Distance to the site's neighbours and change in volume per atom for point defects in crystals that contain selenium

The data cover 7 point defects in crystals that contain selenium. Their distance to the site's neighbours and change in volume per atom were computed in the unnamed plane-wave code at the rVV10 level.

| crystal | crystal structure | defect | mean distance to neighbours (Å) | change in volume (%) |
|---|---|---|---|---|
| TiSe5 | Cmcm | 10% Bi | 2.99 | 1.919 |
| SnPbTeSe | R3m | Ga-doped, cell of 28 atoms | 3.14 | -2.547 |
| PtSe2 | CdI2 type | Be-doped, cell of 27 atoms | 2.48 | -1.723 |
| Bi3Se4 | R-3m | Ge-doped, cell of 28 atoms | 3.00 | -1.160 |
| HgSe | P3_221 | Mo-doped, cell of 24 atoms | 2.60 | -2.818 |
| ZrMoSe4 | P-6m2 | P-doped, cell of 24 atoms | 2.56 | -1.297 |
| InSe | R3m | Na-doped, cell of 28 atoms | 2.93 | -0.039 |

The change in volume per atom ranges from -2.818 % for Mo-doped HgSe to 1.919 % for TiSe5 with 10% Bi. The distance to the site's neighbours varies without a clear pattern when the crystals are compared by change in volume per atom.